This table holds maximum gap near the Fermi level and substitution energy of 9 point defects in crystals that contain lead, all worked out by calculation in VASP 6.6.1 with r2SCAN.

```
crystal	crystal structure	defect	max. gap near the Fermi level (eV)	substitution energy (eV)
Pb3O4	Pbam	In-doped, cell of 28 atoms	1.096	-0.771
Mg3Pb4Se4S3	R3m	Cl-doped, cell of 42 atoms	0.376	-0.314
Ti3PbO7	P2_1/m	Sb-doped, cell of 44 atoms	2.476	1.205
Pb5Se4S	R-3m	Sb-doped, cell of 30 atoms	0.459	1.787
Mg2Pb4Se3S3	Cm	As-doped, cell of 24 atoms	0.555	1.810
Pb3SeS2	I4/mmm	As-doped, cell of 30 atoms	0.574	1.819
PbSe	rock salt	P-doped, cell of 32 atoms	0.482	2.072
PbTe	rock salt	Au-doped, cell of 32 atoms	0.669	2.122
CuPb2TeO6	I4/m	P-doped, cell of 50 atoms	0.399	4.701
```

The maximum gap near the Fermi level and the substitution energy appear unrelated across this table. Mean maximum gap near the Fermi level: 1.324 eV for the 3 crystals that contain oxygen, 0.519 eV for the rest. At the top of the range in maximum gap near the Fermi level stands Sb-doped Ti3PbO7, with 2.476 eV. At the bottom stands Cl-doped Mg3Pb4Se4S3, with 0.376 eV. The defects are neutral. Their energies are for atoms exchanged with the pure elements.